## Calculated minimum direct gap, mean nearest-neighbour distance, ionisation energy and electron affinity of films that contain carbon

This table gives calculated minimum direct gap, mean nearest-neighbour distance, ionisation energy and electron affinity for 6 films that contain carbon. The calculations used r2SCAN+D3(BJ)-ATM and were run in the unnamed code.

```
crystal           crystal structure    film  minimum direct gap (eV)  mean nearest-neighbour distance (Å)  ionisation energy (eV)  electron affinity (eV)
Na5LiC6(010)                   Imm2  12.1 Å                     3.73                                 1.87                     4.9                   1.166
Si2GeSnC2(11-20)               P3m1   7.1 Å                     0.32                                 1.96                     4.6                   4.228
Hf2CN4(10-11)                 P-3m1   8.5 Å                     3.28                                 1.71                     5.8                   2.595
KSrCO3F(11-20)                P-6m2  13.1 Å                     4.30                                 1.82                     5.8                   1.460
CsCSN(100)                     Pnma  12.3 Å                     4.91                                 1.79                     5.8                   0.902
KCaCO3F(11-20)                P-6m2   5.2 Å                     4.71                                 1.77                     6.0                   1.251
```

The largest minimum direct gap belongs to CsCSN(100) (4.91 eV), the smallest to Si2GeSnC2(11-20) (0.32 eV). There is a general tendency for the minimum direct gap to be smaller when the electron affinity is larger. Compared with Na5LiC6(010), KSrCO3F(11-20) has a larger electron affinity (1.460 eV versus 1.166 eV) but a larger minimum direct gap (4.30 eV versus 3.73 eV), contrary to the general pattern.